## Crystals of three elements: computed maximum zone-centre phonon frequency without LO shift, minimum optical phonon frequency and volume per atom

In the following table, 13 crystals of three elements are compared by their maximum zone-centre phonon frequency without LO shift, minimum optical phonon frequency and volume per atom, each value calculated with PBEsol in VASP 6.6.1.

| crystal | max. phonon at Γ, no LO shift (cm⁻¹) | min. optical phonon at Γ (cm⁻¹) | volume per atom (Å³) |
|---|---|---|---|
| Al5GaN6 (R3) | 716.91 | 199 | 10.61 |
| Al2CS (I-42d) | 762.34 | 183 | 15.19 |
| PtWSi (half-Heusler) | 256.04 | 177 | 16.94 |
| Mg3ZnO4 (C2/m) | 549.51 | 152 | 9.43 |
| Li2TlCd (F-43m) | 301.88 | 109 | 19.14 |
| Fe3GeC (Pm-3m) | 724.79 | 107 | 10.08 |
| K2NiO2 (I4/mmm) | 829.64 | 91 | 19.39 |
| Ba3SeS2 (P-6m2) | 242.29 | 53 | 32.73 |
| Cd2HgSe3 (I-4m2) | 182.66 | 27 | 28.52 |
| InAgSe2 (I-42d) | 202.95 | 25 | 27.31 |
| Sb2TeS2 (I4/mmm) | 291.28 | -63 | 24.58 |
| Hf3SiO8 (P-4m2) | 748.77 | -241 | 10.36 |
| ZrSeS (P2_13) | 284.59 | -258 | 21.50 |

In most cases, a crystal with a larger volume per atom has a lower maximum zone-centre phonon frequency without LO shift. For K2NiO2 and Mg3ZnO4 the tendency does not hold. With 19.39 Å³, the volume per atom of K2NiO2 is larger than the 9.43 Å³ of Mg3ZnO4, yet its maximum zone-centre phonon frequency without LO shift, 829.64 cm⁻¹, is higher than 549.51 cm⁻¹. The 4 crystals that contain selenium have a mean volume per atom of 27.52 Å³, the others one of 15.08 Å³.

The phonon frequencies are tabulated with imaginary values given as negative numbers, so a negative entry signals that the structure is not stable in this form.